**Maximum atomic spin moment, density of states near the Fermi level, Fermi velocity and degree of spin polarisation near the Fermi level of crystals of two elements**

This entry collects calculated values of the maximum atomic spin moment, density of states near the Fermi level, Fermi velocity and degree of spin polarisation near the Fermi level for 12 crystals of two elements. All calculations were carried out in VASP at the rVV10 level.

```
crystal             max. spin moment of an atom (μB)  DOS within 0.2 eV of the Fermi level (states/eV per atom)  mean Fermi velocity (×10⁵ m/s)  degree of spin polarisation (%)
FeBr2 (CdI2 type)                               3.47                                                      1.006                             1.2                           100.00
FeI2 (CdI2 type)                                3.38                                                      1.141                             1.0                            97.54
CrS2 (CdI2 type)                                2.39                                                      0.667                             2.7                            83.65
CoNi (R-3m)                                     1.68                                                      1.170                             3.2                            72.90
NiCl2 (P4/mmm)                                  0.93                                                      1.045                             2.7                            70.63
CrSe2 (P-3m1)                                   2.56                                                      0.598                             3.7                            66.25
Fe3Pt (Cu3Au type)                              2.70                                                      1.164                             3.0                            55.76
CrTe2 (P-3m1)                                   2.73                                                      0.527                             5.1                            44.80
FeTe (P4/nmm)                                   2.00                                                      0.666                             2.7                            28.60
VSe2 (P-3m1)                                    0.83                                                      0.538                             2.8                             7.27
VSe2 (CdI2 type)                                0.83                                                      0.541                             2.8                             6.53
VS2 (CdI2 type)                                 0.59                                                      0.571                             3.1                             2.18
```

Crystals with a higher density of states near the Fermi level tend, on the whole, to have a higher degree of spin polarisation near the Fermi level as well. Fe3Pt and CrS2 illustrate that the relation is not strict: Fe3Pt has the higher density of states near the Fermi level of the two (1.164 states/eV per atom against 0.667 states/eV per atom), yet the lower degree of spin polarisation near the Fermi level (55.76 % against 83.65 %). CoNi and FeBr2 likewise depart from the tendency: CoNi has the higher density of states near the Fermi level (1.170 states/eV per atom against 1.006 states/eV per atom), but its degree of spin polarisation near the Fermi level of 72.90 % is lower than that of FeBr2, which is 100.00 %. A mean density of states near the Fermi level of 0.550 states/eV per atom is found for the 3 entries that contain vanadium, compared with 0.887 states/eV per atom for the rest of the table. Among the crystals listed, CoNi has the highest density of states near the Fermi level, at 1.170 states/eV per atom, and CrTe2 the lowest, at 0.527 states/eV per atom. The density of states near the Fermi level hardly distinguishes CrS2 (0.667 states/eV per atom) from FeTe (0.666 states/eV per atom), whereas the degree of spin polarisation near the Fermi level does, being 83.65 % for the former and 28.60 % for the latter.